### Results for crystals of space group F-43m that contain oxygen: minimum optical phonon frequency and lattice parameter a

The following table holds minimum optical phonon frequency and lattice parameter a of 13 crystals of space group F-43m that contain oxygen, as computed with SevenNet-0+D3(BJ) in SevenNet 0.13.0.

| crystal | min. optical phonon at Γ (cm⁻¹) | a (Å) |
|---|---|---|
| SiCO4 | -192.1 | 6.887 |
| TaZnSbO6 | -278.5 | 7.839 |
| TaCdSbO6 | -238.2 | 7.857 |
| SrTaSbO6 | -87.0 | 7.909 |
| TiSiO4 | -49.6 | 7.926 |
| TaPbSbO6 | -82.4 | 7.937 |
| MgZnCo4O8 | 147.3 | 8.114 |
| SnSiO4 | -119.7 | 8.167 |
| Li6PIO5 | 129.8 | 8.399 |
| MgZnRh4O8 | 87.1 | 8.595 |
| MgZnIr4O8 | -58.6 | 8.646 |
| MgSc4ZnO8 | 116.0 | 8.756 |
| Cd4SiSnO8 | 58.9 | 9.010 |

The table shows the lattice parameter a mostly following the minimum optical phonon frequency: higher minimum optical phonon frequency, larger lattice parameter a. MgZnCo4O8 and MgZnIr4O8 do not fit the tendency. With the higher minimum optical phonon frequency (147.3 cm⁻¹ against -58.6 cm⁻¹), MgZnCo4O8 still has the smaller lattice parameter a (8.114 Å against 8.646 Å).

Among these crystals, Cd4SiSnO8 shows the largest lattice parameter a (9.010 Å), while SiCO4 shows the smallest (6.887 Å). Down one group of the periodic table the lattice parameter a increases step by step: MgZnCo4O8 8.114 Å, MgZnRh4O8 8.595 Å, MgZnIr4O8 8.646 Å. Mean lattice parameter a: 8.528 Å for the 4 crystals that contain magnesium, 7.992 Å for all others.

Negative entries in the phonon table stand for imaginary frequencies. An imaginary frequency means that the structure is not stable in this form.